This entry collects mean nearest-neighbour distance and minimum direct gap for 17 crystals that contain sodium. The values come from PBE calculations carried out in Quantum ESPRESSO.

| crystal | mean nearest-neighbour distance (Å) | minimum direct gap (eV) |
|---|---|---|
| Na2Pb2I3Cl3 (P-4m2) | 3.1453 | 2.2 |
| Na3P (Fm-3m) | 3.0312 | 0.5 |
| NaLaHf2O6 (Fm-3m) | 2.2243 | 2.7 |
| Na4Br3Cl (Pm-3m) | 2.9826 | 4.2 |
| NaScO2 (R-3m) | 2.2233 | 4.7 |
| NaBiO2 (C2/c) | 2.2182 | 1.2 |
| Ba2NaReO6 (Fm-3m) | 2.1510 | 2.1 |
| Na3ScI6 (Fm-3m) | 3.1661 | 2.2 |
| NaInO2 (R-3m) | 2.2913 | 2.0 |
| NaAlMo2O8 (P2) | 1.8575 | 2.4 |
| NaH2N (Fddd) | 1.3909 | 1.9 |
| NaAgO (I4/mmm) | 2.1740 | 1.4 |
| NaAgCl2 (P4/mmm) | 2.8160 | 3.2 |
| NaLaZr2O6 (Pmma) | 2.1514 | 3.7 |
| NaLiO (I4/mmm) | 1.9797 | 2.0 |
| NaGaO2 (P6_3/mmc) | 2.0644 | 1.3 |
| NaLiS2 (P6_3/mmc) | 2.4512 | 0.9 |

Of the crystals listed, NaScO2 has the largest minimum direct gap (4.7 eV) and Na3P the smallest (0.5 eV). Knowing the mean nearest-neighbour distance of a crystal in this set gives little indication of its minimum direct gap. With nearly identical mean nearest-neighbour distance (2.1740 Å for NaAgO, 2.1514 Å for NaLaZr2O6), the two crystals still show a clear difference in minimum direct gap: 1.4 eV and 3.7 eV respectively. Crystals that contain chlorine, of which there are 3, have a mean minimum direct gap of 3.2 eV. The rest average 2.1 eV.